This entry collects elastic constant C13, elastic constant C11 and shear modulus for 8 elemental crystals. None of the values is measured: I calculated all of them in VASP 6.6.1 with PBE+D3(BJ).

```
crystal      C13 (GPa)  C11 (GPa)  shear modulus (GPa)
Sb (R-3m)        28.08      101.8                   30
Te (P3_121)      33.68       55.3                   24
Te (P3_221)      33.33       54.7                   24
In (I4/mmm)      39.46       50.8                    4
Se (P3_221)      27.00       36.1                   19
Se (P3_121)      27.08       35.9                   19
S (P3_221)       11.07       14.0                    9
S (P3_121)       10.98       14.0                    9
```

A higher shear modulus mostly goes with a higher elastic constant C11 in this table. Compare Se (P3_121) and In. Although the shear modulus of Se (P3_121) (19 GPa) is higher than that of In (4 GPa), the elastic constant C11 of Se (P3_121) (35.9 GPa) is lower than that of In (50.8 GPa).